The table below lists the density and mean nearest-neighbour distance of 8 crystals of space group P-6, as calculated with r2SCAN+SOC in the unnamed code.

```
crystal  density (g/cm³)  mean nearest-neighbour distance (Å)
TaWN2             14.613                                2.057
HfTaVN3           11.419                                2.098
TaMoN2            11.389                                2.063
TaNbN2            11.004                                2.090
TaVN2             10.329                                1.980
TaNbVN3            9.534                                2.058
ZrTaVN3            9.153                                2.111
TiTaVN3            8.577                                2.008
```

Of the crystals listed, ZrTaVN3 has the largest mean nearest-neighbour distance, 2.111 Å, and TaVN2 the smallest, 1.980 Å. Sorting the crystals by mean nearest-neighbour distance gives no recognizable order in the density. TaWN2 and TaNbVN3 have nearly the same mean nearest-neighbour distance (2.057 Å and 2.058 Å) but clearly different densities: 14.613 g/cm³ and 9.534 g/cm³.